The table lists maximum atomic spin moment and density of states near the Fermi level for 6 point defects in crystals that contain cobalt. All values were calculated with HSEsol in the unnamed plane-wave code. The geometries come from an earlier relaxation with r2SCAN.

| crystal | crystal structure | defect | max. spin moment of an atom (μB) | DOS within 0.4 eV of the Fermi level (states/eV per atom) |
|---|---|---|---|---|
| TaAlCo2 | Heusler | middle pair of Ir dopants, cell of 32 atoms | 1.5 | 0.15 |
| In2CoAu2 | P3m1 | Li-doped, cell of 30 atoms | 2.0 | 0.25 |
| Co | fcc | Cd-doped, cell of 27 atoms | 2.0 | 0.31 |
| Al6Co3NiRu2 | Pmmm | Ga-doped, cell of 24 atoms | 1.2 | 0.26 |
| AlFeCo2 | Heusler | Ga-doped, cell of 32 atoms | 3.2 | 0.42 |
| MnCo2Si | Heusler | Sb-doped, cell of 32 atoms | 3.5 | 0.25 |

No crystal in the table exceeds Sb-doped MnCo2Si in maximum atomic spin moment, at 3.5 μB. None falls below Ga-doped Al6Co3NiRu2, at 1.2 μB. In this table the density of states near the Fermi level neither rises nor falls with the maximum atomic spin moment in any clear way.